Listed here are 16 crystals of space group Pmm2 with their formation energy and density. I obtained every value from LDA calculations run in Quantum ESPRESSO.

\begin{tabular}{lrr}
\hline
crystal & formation energy (eV/atom) & density (g/cm³) \\
\hline
Zr2HfMoN4 & -1.782 & 9.689 \\
YSc2InN4 & -1.640 & 6.045 \\
TaNb2VN4 & -1.550 & 9.895 \\
TiMoN2 & -1.519 & 7.580 \\
NbMoN2 & -1.177 & 8.927 \\
Al2B2PN3 & -0.845 & 3.315 \\
CrMoN2 & -0.816 & 8.354 \\
Al2In2PN3 & -0.634 & 5.119 \\
GaNiPd2 & -0.318 & 10.831 \\
ZnNiPd2 & -0.189 & 10.856 \\
Ga3BSbP3 & -0.140 & 4.753 \\
In6Sb2As3P & -0.136 & 5.694 \\
NiAg5Sn2 & 0.000 & 10.525 \\
La2ScNb & 0.375 & 7.003 \\
La2ScTa & 0.418 & 8.522 \\
La2ScV & 0.509 & 6.387 \\
\hline
\end{tabular}

- I find the largest value of density for ZnNiPd2, 10.856 g/cm³, and the smallest for Al2B2PN3, 3.315 g/cm³.
- I see no clear relation between formation energy and density in this table.
- Mean density: 4.720 g/cm³ for the 4 crystals that contain phosphorus, 8.718 g/cm³ for the rest.
- Down the group, the density grows steadily: La2ScV 6.387 g/cm³, La2ScNb 7.003 g/cm³, La2ScTa 8.522 g/cm³.

The calculations do not establish that each of these crystals can be made, and some of them are purely hypothetical.